This brief covers 14 crystals that contain tantalum. The formation energy, mean nearest-neighbour distance and density in the table come from my r2SCAN calculations in VASP. The column for mean atomic mass is derived from each formula, not computed.

| crystal | mean atomic mass (u) | formation energy (eV/atom) | mean nearest-neighbour distance (Å) | density (g/cm³) |
|---|---|---|---|---|
| TaVO5 (P-1) | 44.6 | -2.77 | 1.80 | 6.68 |
| TaNb5N6 (R3) | 60.8 | -0.95 | 1.97 | 7.70 |
| NaTaO3 (Cmcm) | 50.4 | -2.93 | 2.07 | 7.09 |
| Sr2TaAlO6 (P4/mmm) | 47.9 | -3.35 | 2.08 | 6.59 |
| Ta3CN2 (Amm2) | 97.1 | -1.05 | 2.09 | 13.82 |
| ScTaPb2O6 (P4/mmm) | 73.6 | -2.58 | 2.14 | 9.06 |
| TaVC2 (P4/mmm) | 64.0 | -0.61 | 2.17 | 10.41 |
| TaNb2P3 (I4/mmm) | 76.6 | -0.63 | 2.49 | 7.85 |
| TaAsP (C2/m) | 95.6 | -0.63 | 2.54 | 9.29 |
| TiTa2WSi4 (Pmm2) | 88.2 | -0.23 | 2.61 | 9.58 |
| Hf2TiTaSi4 (Pmmm) | 87.3 | -0.39 | 2.62 | 8.94 |
| Ta3W4Mo (Pm) | 171.8 | 0.09 | 2.64 | 16.81 |
| TaNb2Al7Ni2 (Cm) | 56.1 | -0.31 | 2.65 | 6.22 |
| TaTl3Se4 (I-43m) | 138.7 | -0.71 | 2.72 | 7.27 |

The highest density in the table belongs to Ta3W4Mo, at 16.81 g/cm³, and the lowest to TaNb2Al7Ni2, at 6.22 g/cm³. The mean atomic mass and the density tend to rise together in this table.

TaTl3Se4 and TaVC2 do not fit the tendency. With 138.7 u against 64.0 u, TaTl3Se4 has the higher mean atomic mass, while its density of 7.27 g/cm³ is lower than the 10.41 g/cm³ of TaVC2. The volume per atom explains the result. For TaTl3Se4 it is 31.702 Å³, for TaVC2 10.207 Å³, and this larger volume outweighs the heavier atoms of TaTl3Se4, making TaTl3Se4 the less dense of the two. With mean atomic masses of 97.1 u and 95.6 u, Ta3CN2 and TaAsP are almost alike. Their densities, 13.82 g/cm³ and 9.29 g/cm³, are not.